Calculations with PBEsol in VASP were carried out for 9 crystals that contain cadmium, and the resulting volume per atom and minimum direct gap are tabulated below. The mean atomic mass is included for reference. It is fixed by the formula and does not come from the calculations.

| crystal | structure | mean atomic mass (u) | volume per atom (Å³) | minimum direct gap (eV) |
|---|---|---|---|---|
| MgSc4CdO8 | F-43m | 31.8 | 12.4 | 3.533 |
| MgSc2Al2CdO8 | Pm | 29.2 | 11.3 | 3.108 |
| Ca2CdO3 | P-3m1 | 40.1 | 13.4 | 2.676 |
| CdHgW2O8 | P2 | 67.4 | 12.8 | 2.454 |
| CdSnS2 | P3m1 | 73.8 | 28.1 | 1.222 |
| ZnBeCdTe3 | P3m1 | 94.9 | 27.9 | 1.154 |
| Zn5CdTe6 | P31m | 100.4 | 28.9 | 1.104 |
| ZnCdTe2 | Pmn2_1 | 108.2 | 30.9 | 0.835 |
| Cd5SeS4 | Imm2 | 76.9 | 25.5 | 0.806 |

A tendency can be seen in the table: where the minimum direct gap is larger, the mean atomic mass is usually lower. Exceptions do occur. For Zn5CdTe6, a minimum direct gap of 1.104 eV is found together with a mean atomic mass of 100.4 u, and for Cd5SeS4, a minimum direct gap of 0.806 eV together with a mean atomic mass of 76.9 u. Thus Zn5CdTe6 has the larger minimum direct gap, but its mean atomic mass is higher. If the crystals that contain oxygen are taken separately, 4 in number, their mean minimum direct gap is found to be 2.943 eV, compared with 1.024 eV for the remainder.